### Calculated elastic constant C33, elastic constant C13 and longitudinal speed of sound, crystals that contain titanium

Calculated values of elastic constant C33, elastic constant C13 and longitudinal speed of sound for 10 crystals that contain titanium are given below. All runs used PET-OMat-S in UPET 0.3.1.

```
crystal              C33 (GPa)  C13 (GPa)  longitudinal speed of sound (km/s)
TiGa5Cu2 (I4/mmm)       112.62         80                                4.34
TiAlAg2 (P4/mmm)        113.76         99                                4.47
TiAl4Ag2Mo (P4/mmm)     136.33         97                                5.10
TiIn2CoN4 (P-6m2)       151.66        107                                5.39
TiAl3Co (P3m1)          219.35         55                                6.76
TiCuRu2 (P4/mmm)        250.21        178                                5.77
TiNi4As2 (P4_2/mnm)     250.78        140                                5.47
Ti2NbVCr2N6 (P-3m1)     364.85        191                                8.24
Ti3NbN4 (R-3m)          420.28        203                                8.66
TiNbCN (I4_1md)         479.65        134                                8.67
```

TiNbCN came out with the highest longitudinal speed of sound (8.67 km/s), while TiGa5Cu2 had the lowest longitudinal speed of sound (4.34 km/s). The table showed a tendency for the longitudinal speed of sound to be higher in crystals whose elastic constant C33 was higher. One case ran the other way: TiNi4As2, with the higher elastic constant C33 (250.78 GPa against 219.35 GPa for TiAl3Co), had a longitudinal speed of sound of 5.47 km/s, lower than the 6.76 km/s of TiAl3Co. Averaged over the 3 crystals that contain niobium, the longitudinal speed of sound was 8.52 km/s, against 5.33 km/s for the rest.